Using VASP at the PBE+U level, the maximum atomic spin moment, formation energy and volume per atom were computed for 16 crystals that contain potassium, and the table below reports them. While the other values are calculated, the mean atomic mass is simply obtained from the chemical formula.

```json
[
  {"crystal": "KGd2Cu3S5", "structure": "Cmcm", "max. spin moment of an atom (μB)": 6.9, "formation energy (eV/atom)": -1.45, "volume per atom (Å³)": 20.97, "mean atomic mass (u)": 64.05},
  {"crystal": "KLiMnF4", "structure": "P6_3", "max. spin moment of an atom (μB)": 4.6, "formation energy (eV/atom)": -2.97, "volume per atom (Å³)": 18.16, "mean atomic mass (u)": 25.28},
  {"crystal": "KMn11O17", "structure": "R3m", "max. spin moment of an atom (μB)": 4.5, "formation energy (eV/atom)": -1.95, "volume per atom (Å³)": 13.47, "mean atomic mass (u)": 31.57},
  {"crystal": "KFeNiF6", "structure": "C2/c", "max. spin moment of an atom (μB)": 4.4, "formation energy (eV/atom)": -2.67, "volume per atom (Å³)": 15.59, "mean atomic mass (u)": 29.74},
  {"crystal": "Rb3K2Fe3O6", "structure": "I-42d", "max. spin moment of an atom (μB)": 4.1, "formation energy (eV/atom)": -1.58, "volume per atom (Å³)": 19.99, "mean atomic mass (u)": 42.72},
  {"crystal": "K2LiFeO3", "structure": "Cmme", "max. spin moment of an atom (μB)": 4.1, "formation energy (eV/atom)": -1.76, "volume per atom (Å³)": 15.33, "mean atomic mass (u)": 27.00},
  {"crystal": "K2FeAs2O7", "structure": "P-42_1m", "max. spin moment of an atom (μB)": 3.7, "formation energy (eV/atom)": -1.94, "volume per atom (Å³)": 17.59, "mean atomic mass (u)": 32.99},
  {"crystal": "KMn6Cr2O16", "structure": "P-1", "max. spin moment of an atom (μB)": 3.2, "formation energy (eV/atom)": -1.97, "volume per atom (Å³)": 11.66, "mean atomic mass (u)": 29.15},
  {"crystal": "KCrGeO4", "structure": "P2_13", "max. spin moment of an atom (μB)": 2.9, "formation energy (eV/atom)": -2.03, "volume per atom (Å³)": 18.89, "mean atomic mass (u)": 32.53},
  {"crystal": "KNa2Co2F7", "structure": "Fmmm", "max. spin moment of an atom (μB)": 2.8, "formation energy (eV/atom)": -2.67, "volume per atom (Å³)": 13.86, "mean atomic mass (u)": 27.99},
  {"crystal": "KCoSbO4", "structure": "R-3", "max. spin moment of an atom (μB)": 2.7, "formation energy (eV/atom)": -1.73, "volume per atom (Å³)": 17.34, "mean atomic mass (u)": 40.54},
  {"crystal": "KCr3As5O19", "structure": "Cm", "max. spin moment of an atom (μB)": 2.4, "formation energy (eV/atom)": -1.76, "volume per atom (Å³)": 15.29, "mean atomic mass (u)": 31.20},
  {"crystal": "K2Ni4O7", "structure": "P-31m", "max. spin moment of an atom (μB)": 2.0, "formation energy (eV/atom)": -1.09, "volume per atom (Å³)": 11.99, "mean atomic mass (u)": 32.69},
  {"crystal": "Rb2K2Ni2O5", "structure": "P2_1/c", "max. spin moment of an atom (μB)": 2.0, "formation energy (eV/atom)": -1.29, "volume per atom (Å³)": 18.17, "mean atomic mass (u)": 40.59},
  {"crystal": "KAlNiF6", "structure": "Imma", "max. spin moment of an atom (μB)": 1.8, "formation energy (eV/atom)": -3.23, "volume per atom (Å³)": 14.13, "mean atomic mass (u)": 26.53},
  {"crystal": "K3Li2VF9", "structure": "Amm2", "max. spin moment of an atom (μB)": 1.6, "formation energy (eV/atom)": -2.98, "volume per atom (Å³)": 15.07, "mean atomic mass (u)": 23.54}
]
```

The highest formation energy in this set belongs to K2Ni4O7 (-1.09 eV/atom), and the lowest formation energy belongs to KAlNiF6 (-3.23 eV/atom). Comparing the columns shows that a higher formation energy mostly accompanies a higher mean atomic mass, even if the pattern has exceptions. One exception is KCrGeO4 compared with K2LiFeO3. Although the mean atomic mass of KCrGeO4 is higher, at 32.53 u against 27.00 u, its formation energy of -2.03 eV/atom is lower than the -1.76 eV/atom of K2LiFeO3. A similar mean atomic mass, 32.53 u for KCrGeO4 and 32.69 u for K2Ni4O7, does not lead to a similar formation energy here: the values are -2.03 eV/atom and -1.09 eV/atom.